The band gaps given here for 7 crystals that contain aluminium are calculated values (RPBE, PySCF 2.15.1). Atomic positions and cell parameters were taken from earlier relaxations with PBEsol. Values of the mean atomic mass were obtained from the formula, not from the calculations.

| crystal | mean atomic mass (u) | band gap (eV) |
|---|---|---|
| AlIn4Sb4P (P4mm) | 100.4 | 0.00 |
| AlGaSbAs (P3m1) | 73.3 | 0.30 |
| AlIn2Sb3 (Cc) | 103.7 | 0.36 |
| AlIn2As3 (Cc) | 80.2 | 0.49 |
| Al4AsP3 (R3m) | 34.5 | 1.46 |
| AlIn2P3 (Cc) | 58.3 | 1.49 |
| AlGaO3 (Cm) | 28.9 | 3.29 |

The band gap ranges from 0.00 eV for AlIn4Sb4P to 3.29 eV for AlGaO3. The mean atomic mass tends to decrease as the band gap increases: crystals whose band gap is larger mostly have a lower mean atomic mass. Compared with AlIn4Sb4P, AlIn2Sb3 has a larger band gap (0.36 eV against 0.00 eV) and nevertheless a higher mean atomic mass (103.7 u against 100.4 u). In the series AlIn2P3 1.49 eV, AlIn2As3 0.49 eV, AlIn2Sb3 0.36 eV, one element is replaced by the next member down its group, and the band gap decreases at each step. Averaged over the 3 crystals that contain antimony, the band gap is 0.22 eV, while the other crystals give a mean of 1.68 eV.